Calculated electron affinity, ionisation energy and minimum direct gap of films with (11-20) faces that contain phosphorus

This table contains 7 films with (11-20) faces that contain phosphorus together with their electron affinity, ionisation energy and minimum direct gap. None of the values were taken from elsewhere, since I calculated all of them with HSEsol in VASP. For the geometry of each crystal I used structures relaxed earlier with r2SCAN.

```
crystal            crystal structure   film  electron affinity (eV)  ionisation energy (eV)  minimum direct gap (eV)
Al3As2P(11-20)                  P3m1  6.0 Å                     4.9                   5.913                      1.1
Ga2AsP(11-20)                    R3m  5.9 Å                     4.8                   5.665                      1.2
Al3AsPN(11-20)                  P3m1  5.5 Å                     4.4                   5.750                      1.4
AlGa4P5(11-20)                   R3m  7.7 Å                     4.0                   5.927                      2.3
AlGeP(11-20)                    P3m1  3.9 Å                     4.0                   5.616                      1.7
AlGa2In2P5(11-20)                R3m  7.9 Å                     3.9                   5.849                      2.3
Al3In2P5(11-20)                  R3m  4.0 Å                     3.5                   6.293                      2.9
```

Of all the crystals in the table, Al3In2P5(11-20) has the largest minimum direct gap (2.9 eV) and Al3As2P(11-20) the smallest (1.1 eV). The electron affinity and the minimum direct gap mostly move in opposite directions: when the electron affinity is larger, the minimum direct gap is usually smaller. The 3 crystals that contain arsenic have a mean minimum direct gap of 1.2 eV, while the others have a mean of 2.3 eV.